### On the substitution energy, change in volume per atom and distance to the site's neighbours of point defects in crystals that contain tellurium

The following table gives calculated values of the substitution energy, change in volume per atom and distance to the site's neighbours for 12 point defects in crystals that contain tellurium. All calculations were carried out with PET-OMAD-S in UPET.

```
crystal,crystal structure,defect,substitution energy (eV),change in volume (%),mean distance to neighbours (Å)
Cu2HgSiTe4,I-42m,"B-doped, cell of 32 atoms",0.89,-2.61,2.3029
CdTe,zinc blende,"P-doped, cell of 32 atoms",1.08,-2.07,2.4875
PtTe2,CdI2 type,"P-doped, cell of 27 atoms",0.45,-1.71,2.4270
HgCdTe2,P-4m2,"As-doped, cell of 32 atoms",0.89,-1.53,2.5698
PdPtTe4,P-3m1,"S-doped, cell of 24 atoms",0.33,-1.23,2.4799
NiTeSe,P3m1,"S-doped, cell of 27 atoms",-0.16,-1.17,2.2402
SnPb3Te4,R3m,"Li-doped, cell of 32 atoms",-0.77,-0.67,3.1833
ZnCu2GeTe4,I-4,"Ga-doped, cell of 40 atoms",-0.74,-0.27,2.6349
Li2Cu2TeSe,P4mm,"Bi-doped, cell of 24 atoms",1.28,0.05,2.7669
InTe,I4/mcm,"Br-doped, +1% biaxial strain in the (001) plane, cell of 32 atoms",-0.51,0.30,2.7787
ZnTe,wurtzite,"Hg-doped, cell of 36 atoms",0.62,1.20,2.7826
Cd4Te3S,Pmm2,"Br-doped, cell of 32 atoms",0.01,2.30,2.9556
```

Among the crystals of the table, Li-doped SnPb3Te4 had the largest distance to the site's neighbours, at 3.1833 Å, and S-doped NiTeSe the smallest, at 2.2402 Å. In most cases, a crystal with a larger distance to the site's neighbours than another also had a larger change in volume per atom. An exception was found in P-doped CdTe and S-doped NiTeSe. Although the distance to the site's neighbours was larger for P-doped CdTe (2.4875 Å) than for S-doped NiTeSe (2.2402 Å), the change in volume per atom of P-doped CdTe was smaller: -2.07 % against -1.17 %.

Energies of the neutral defects were calculated for atoms exchanged with the pure elements.